The following values of gap between filled and empty levels and maximum atomic spin moment were calculated for 15 point defects in crystals that contain scandium with r2SCAN+rVV10, using the unnamed plane-wave code. The geometries used here had been relaxed with r2SCAN.

```
crystal     crystal structure                                      defect  gap between filled and empty levels (eV)  max. spin moment of an atom (μB)
Sc2MnSe4               spinel                Sc vacancy, cell of 27 atoms                                      0.00                               4.2
CuScO2               P6_3/mmc  middle pair of P dopants, cell of 32 atoms                                      0.00                               0.3
ScZn3GaO6                 R3m  Zn vacancy (site 3 of 3), cell of 32 atoms                                      0.00                               0.4
YScTa2O8                   P2                  Zr-doped, cell of 48 atoms                                      0.00                               0.1
Sc2AlInO6                  R3                  Cd-doped, cell of 40 atoms                                      0.00                               0.1
Sc2S3                    Fddd                  Ti-doped, cell of 40 atoms                                      0.14                               0.7
ScAl2N3                P6_3mc           Sc interstitial, cell of 49 atoms                                      0.14                               0.3
Sc3AlGa2N6                 Cm  Sc vacancy (site 1 of 3), cell of 35 atoms                                      0.19                               0.6
YSc3AlN5                   Cm            N interstitial, cell of 51 atoms                                      0.21                               0.1
YScSiO5                    C2            Y interstitial, cell of 33 atoms                                      0.31                               0.4
Sc3GaO6                   R-3                  Pb-doped, cell of 40 atoms                                      0.40                               0.2
ScAlN2                 Pna2_1   N vacancy (site 2 of 2), cell of 31 atoms                                      0.59                               0.1
ScInSi2O7                  C2           In interstitial, cell of 34 atoms                                      0.65                               0.1
ScZrTaO6               P4_2nm                Ta vacancy, cell of 35 atoms                                      0.78                               1.1
LuScSi2O7                  C2                Si vacancy, cell of 32 atoms                                      0.98                               0.9
```

The maximum atomic spin moment and the gap between filled and empty levels show no clear relation in this table.